The table lists the mean nearest-neighbour distance, electron affinity and surface energy of 13 films that contain boron, calculated with PBE in GPAW.

| crystal | crystal structure | film | mean nearest-neighbour distance (Å) | electron affinity (eV) | surface energy (J/m²) |
|---|---|---|---|---|---|
| InBP2(11-20) | R3m | 5.5 Å | 2.087 | 4.123 | 0.084 |
| Ga2BAs3(11-20) | P3m1 | 3.9 Å | 2.220 | 3.771 | 0.316 |
| GaBSb2(11-20) | R3m | 4.1 Å | 2.320 | 4.116 | 0.339 |
| GaBAs2(11-20) | R3m | 14.9 Å | 2.177 | 4.408 | 0.342 |
| Al3BP4(010) | Cm | 9.3 Å | 2.163 | 4.005 | 0.616 |
| Al3B2P5(100) | Imm2 | 3.6 Å | 2.060 | 4.198 | 0.654 |
| Al2In2BP5(010) | Cm | 5.8 Å | 2.236 | 4.899 | 0.698 |
| NbBO4(110) | I4_1/amd | 4.4 Å | 1.587 | 5.336 | 1.188 |
| BSb(110) | zinc blende | 7.5 Å | 2.235 | 4.556 | 1.203 |
| BP(10-10) | wurtzite | 11.1 Å | 1.923 | 4.463 | 1.461 |
| CaPbB4C4(100) | I422 | 5.4 Å | 1.682 | 3.864 | 1.908 |
| AlB2N3(010) | Cm | 4.0 Å | 1.549 | 4.179 | 2.098 |
| BN(11-20) | wurtzite | 7.7 Å | 1.500 | 2.665 | 2.174 |

BN(11-20) has the highest surface energy in the table (2.174 J/m²), and InBP2(11-20) has the lowest surface energy (0.084 J/m²). In general, the mean nearest-neighbour distance decreases as the surface energy increases, though not in every case. Al2In2BP5(010) and InBP2(11-20) go against this. Al2In2BP5(010) has the higher surface energy (0.698 J/m² against 0.084 J/m²), yet its mean nearest-neighbour distance, 2.236 Å, is larger than that of InBP2(11-20), 2.087 Å. A further case is BSb(110) against Al3BP4(010). Although BSb(110) has the higher surface energy (1.203 J/m² versus 0.616 J/m²), its mean nearest-neighbour distance is larger, at 2.235 Å compared with 2.163 Å for Al3BP4(010). For NbBO4(110) the surface energy is 1.188 J/m², for BSb(110) it is 1.203 J/m², almost the same. The mean nearest-neighbour distance, by contrast, is 1.587 Å for NbBO4(110) and 2.235 Å for BSb(110).